# Crystals of four elements, computed effective hole mass and minimum direct gap

Listed here are 14 crystals of four elements together with their effective hole mass and minimum direct gap, each calculated with r2SCAN+D3(BJ) in the unnamed code. Structural relaxation was carried out separately, with r2SCAN, before the present calculations.

```
crystal             hole mass (mₑ)  minimum direct gap (eV)
Bi4AsIO4 (C2/m)               0.22                    0.661
Ga3In4AsP6 (Cm)               0.18                    1.206
Zn2Cd3Se2S3 (R3m)             0.42                    1.213
AlIn3AsP3 (Cm)                0.21                    1.388
La3Ti2N3O4 (I-4m2)            0.63                    1.390
La3Ge2N3O4 (I-4m2)            1.08                    1.497
GaCuSiSe4 (I-4)               0.46                    1.881
La3Si2N3O4 (I-4m2)            1.06                    2.174
Zn2BeSe2S (P3m1)              0.36                    2.534
YAl2InO6 (Cm)                 1.74                    3.452
Ca2LaTaO6 (C2/m)              2.28                    4.157
Sc2NbSbO8 (Cm)                6.30                    4.161
KScHf2O6 (Amm2)               1.81                    4.194
KScZr2O6 (Amm2)               1.80                    4.227
```

The effective hole mass ranges from 0.18 mₑ for Ga3In4AsP6 to 6.30 mₑ for Sc2NbSbO8. Crystals with a larger effective hole mass tend to have a larger minimum direct gap as well. Comparing La3Ti2N3O4 with Zn2BeSe2S gives a counterexample. The effective hole mass is larger for La3Ti2N3O4 (0.63 mₑ against 0.36 mₑ), while the minimum direct gap is smaller (1.390 eV against 2.534 eV). Taking the 3 crystals that contain scandium as a group gives a mean effective hole mass of 3.30 mₑ, compared with 0.79 mₑ for the rest of the table.